Density and volume per atom across crystals of space group P4mm that contain oxygen

Using MACE with MACE-MPA-0, we calculated the density and volume per atom of 11 crystals of space group P4mm that contain oxygen. The table summarises these values. The mean atomic mass is not a calculated result. It follows directly from the chemical formula.

| crystal | density (g/cm³) | mean atomic mass (u) | volume per atom (Å³) |
|---|---|---|---|
| HfNbPb2O6 | 8.9 | 78.18 | 14.5 |
| BiFeO3 | 7.3 | 62.56 | 14.3 |
| KLuTaAlO6 | 7.3 | 51.80 | 11.8 |
| KLaHfSnO6 | 6.8 | 57.12 | 13.9 |
| Ba3HfTi2O9 | 6.7 | 55.35 | 13.8 |
| ScBiO3 | 6.6 | 60.39 | 15.3 |
| W3MoO12 | 6.0 | 52.47 | 14.5 |
| Ti2SiPbO6 | 5.0 | 42.70 | 14.3 |
| SrCaTi2O6 | 4.4 | 31.94 | 12.2 |
| KNbO3 | 4.4 | 36.00 | 13.7 |
| Rb3K3Ag2O2 | 3.1 | 62.14 | 32.9 |

Crystals with a higher mean atomic mass mostly have a larger volume per atom as well, although this is a tendency rather than a strict rule. An exception appears with Ba3HfTi2O9 and Ti2SiPbO6. The volume per atom of Ba3HfTi2O9 is smaller (13.8 Å³, against 14.3 Å³ for Ti2SiPbO6), even though Ba3HfTi2O9 has the higher mean atomic mass (55.35 u, against 42.70 u). Likewise, HfNbPb2O6 and Rb3K3Ag2O2 do not follow the tendency. With 78.18 u, the mean atomic mass of HfNbPb2O6 is higher than the 62.14 u of Rb3K3Ag2O2, but its volume per atom of 14.5 Å³ is smaller than the 32.9 Å³ found for Rb3K3Ag2O2. For the volume per atom, the two extremes are Rb3K3Ag2O2, at 32.9 Å³, and KLuTaAlO6, at 11.8 Å³. The mean atomic mass of BiFeO3 (62.56 u) is close to that of Rb3K3Ag2O2 (62.14 u). Their volume per atom, however, is quite different, 14.3 Å³ for BiFeO3 and 32.9 Å³ for Rb3K3Ag2O2.